Crystals of space group Pm: formation energy, bulk modulus and longitudinal speed of sound

The following table brings together 12 crystals of space group Pm, with formation energy, bulk modulus and longitudinal speed of sound for each, as calculated with PET-MAD-S 1.6 in the program UPET.

| crystal | formation energy (eV/atom) | bulk modulus (GPa) | longitudinal speed of sound (km/s) |
|---|---|---|---|
| Hf5GeN8 | -1.452 | 116.27 | 4.510 |
| TiNb2MoS8 | -1.055 | 75.57 | 6.149 |
| Y2ScAl2In3N8 | -0.996 | 191.39 | 7.094 |
| Al2GaInN4 | -0.976 | 185.46 | 7.890 |
| Zr3TaSi2Ge2 | -0.753 | 137.25 | 5.591 |
| TiPt3Si4 | -0.615 | 152.02 | 4.814 |
| Ga4In2As5P | -0.415 | 61.42 | 4.566 |
| Zr2Ta2Si3Ge | -0.402 | 142.18 | 5.324 |
| ZnHg3TeSe2S | -0.338 | 47.71 | 3.072 |
| Ga3InSb4 | -0.212 | 46.13 | 3.868 |
| In5AgAu4 | -0.169 | 56.73 | 2.555 |
| Ge2SnN4 | 0.019 | 124.90 | 6.041 |

Ga3InSb4 has the lowest bulk modulus in the table (46.13 GPa), and Y2ScAl2In3N8 the highest (191.39 GPa). As a rule, crystals with a higher longitudinal speed of sound here also have a higher bulk modulus, though the pattern is not without exceptions.

The comparison between TiNb2MoS8 and TiPt3Si4 breaks the pattern. The longitudinal speed of sound is 6.149 km/s for TiNb2MoS8 and 4.814 km/s for TiPt3Si4, but the bulk modulus of TiNb2MoS8, 75.57 GPa, is lower than the 152.02 GPa found for TiPt3Si4. Among the 4 entries that contain nitrogen, the mean bulk modulus is 154.50 GPa, while for the others it is 89.88 GPa.